For 10 crystals that contain tantalum, the table gives the mean nearest-neighbour distance, density of states near the Fermi level and Fermi velocity. These are calculated values, obtained with r2SCAN in GPAW 26.7.0.

| crystal | structure | mean nearest-neighbour distance (Å) | DOS within 0.2 eV of the Fermi level (states/eV per atom) | mean Fermi velocity (×10⁵ m/s) |
|---|---|---|---|---|
| TaGa | Cmmm | 2.763 | 0.4 | 6.11 |
| TiTaC | R3m | 2.131 | 0.6 | 3.78 |
| TaAlRu2 | P4/mmm | 2.662 | 0.2 | 4.78 |
| ZrTaGe2 | P4/mmm | 2.660 | 0.5 | 4.88 |
| Ta3Ga | Cmmm | 2.779 | 0.8 | 4.44 |
| TaRh3 | Cu3Au type | 2.744 | 0.5 | 5.47 |
| TaAl2 | fluorite | 2.704 | 1.0 | 3.80 |
| TiTaCoRu | P4mm | 2.646 | 0.5 | 3.53 |
| TaAlCN | P3m1 | 1.992 | 0.4 | 2.66 |
| TaNbW2 | P2/m | 2.788 | 0.7 | 5.56 |

As a rule of thumb, a higher Fermi velocity goes with a larger mean nearest-neighbour distance in this table, with some exceptions. One exception: ZrTaGe2 has a higher Fermi velocity than Ta3Ga (4.88 ×10⁵ m/s against 4.44 ×10⁵ m/s), while its mean nearest-neighbour distance is smaller (2.660 Å against 2.779 Å).

Although TiTaC and TaAl2 are nearly equal in Fermi velocity, at 3.78 ×10⁵ m/s and 3.80 ×10⁵ m/s, they differ clearly in mean nearest-neighbour distance, at 2.131 Å and 2.704 Å. Of all the crystals in the table, TaNbW2 has the largest mean nearest-neighbour distance, 2.788 Å, and TaAlCN the smallest, 1.992 Å.